## A table of crystals of three elements with maximum zone-centre phonon frequency without LO shift and mean nearest-neighbour distance

This table lists 9 crystals of three elements. For each one it gives the maximum zone-centre phonon frequency without LO shift and mean nearest-neighbour distance. All values were calculated with r2SCAN+D4 in the unnamed code.

```
crystal,structure,"max. phonon at Γ, no LO shift (cm⁻¹)",mean nearest-neighbour distance (Å)
Li3SI,R3,483.33,2.52
Ga2AsP,R3m,361.86,2.37
Ca2CdO3,P-3m1,509.67,2.37
AlAuS2,P6_3/mmc,511.81,2.32
CuInS2,P6_3/mmc,448.53,2.24
Li4HN,I4_1/a,907.36,1.93
AlBiO3,R-3,745.63,1.93
AlGaO3,R-3,738.36,1.87
Mg2SiO4,spinel,838.24,1.77
```

- Which crystal has the highest maximum zone-centre phonon frequency without LO shift? That's Li4HN, at 907.36 cm⁻¹. The lowest belongs to Ga2AsP, at 361.86 cm⁻¹.
- Put the maximum zone-centre phonon frequency without LO shift next to the mean nearest-neighbour distance. Mostly, when one goes up, the other goes down.
- The trend isn't perfect. Compare Ca2CdO3 with CuInS2. Maximum zone-centre phonon frequency without LO shift: 509.67 cm⁻¹ and 448.53 cm⁻¹. Mean nearest-neighbour distance: 2.37 Å and 2.24 Å. So Ca2CdO3 has the higher maximum zone-centre phonon frequency without LO shift, but its mean nearest-neighbour distance is larger.
- Mean maximum zone-centre phonon frequency without LO shift: 481.22 cm⁻¹ for the 3 crystals that contain sulfur, 683.52 cm⁻¹ for the others.